**Crystals that contain iron compared by maximum zone-centre phonon frequency without LO shift and Debye temperature**

In this section we look at 14 crystals that contain iron, whose maximum zone-centre phonon frequency without LO shift and Debye temperature were calculated with EAM in LAMMPS 22 Jul 2025 and are given in the table below.

```
crystal,structure,"max. phonon at Γ, no LO shift (cm⁻¹)",elastic Debye temperature (K)
Fe2CoNi2,I4mm,290,375.10
FeCo4,I4/mmm,293,369.74
FeNi6Pd,P4/mmm,300,394.57
Fe2Co5Pd3,P3m1,302,342.57
Fe2Co3Ni3,P-4m2,310,394.93
FePd3,C2/m,233,311.48
Fe4CoNi3,R3m,296,358.81
Fe2NiCu2,Immm,273,330.64
TaFe2W,Heusler,242,331.20
FeNi2Pd2Pt,C2,262,300.13
FeCo7,Cmm2,317,393.82
FeCoNi2,R-3m,308,401.80
Fe6CoPt,Amm2,326,418.04
Fe2CoNi2Pt3,Cmmm,260,266.92
```

We can see a general tendency here: where the maximum zone-centre phonon frequency without LO shift is higher, the Debye temperature is mostly higher as well. Fe2Co5Pd3 is one case that doesn't fit. Its maximum zone-centre phonon frequency without LO shift of 302 cm⁻¹ is higher than the 290 cm⁻¹ of Fe2CoNi2. Its Debye temperature of 342.57 K is lower than the 375.10 K of Fe2CoNi2.